Table of formation energy and volume per atom for crystals of three elements

For 10 crystals of three elements, I ran PBEsol calculations in VASP 6.6.1 and collected the formation energy and volume per atom in the table below.

| crystal | formation energy (eV/atom) | volume per atom (Å³) |
|---|---|---|
| Ni2RuGe6 (P-3m1) | -0.18 | 15.7 |
| Al2Cu2Rh (R3m) | -0.20 | 13.3 |
| LiIn5Te8 (C2) | -0.35 | 34.1 |
| Pb2SeS (Pmm2) | -0.53 | 27.1 |
| CdCu4O5 (I-4m2) | -0.56 | 12.0 |
| Na2NiO2 (P2_1/m) | -1.21 | 12.0 |
| CrOsO6 (P4/mbm) | -1.22 | 11.9 |
| Mn3Cd3O8 (C2/m) | -1.45 | 12.0 |
| Ti4CN3 (P-3m1) | -1.62 | 9.6 |
| Na2BeO2 (I4/mmm) | -1.80 | 12.8 |

There is a tendency for the volume per atom to be larger where the formation energy is higher. CrOsO6 has a higher formation energy than Na2BeO2 (-1.22 eV/atom vs. -1.80 eV/atom), yet the volume per atom of CrOsO6 is smaller: 11.9 Å³ vs. 12.8 Å³. Ti4CN3 sits at the low end with a volume per atom of 9.6 Å³, and LiIn5Te8 at the high end with 34.1 Å³.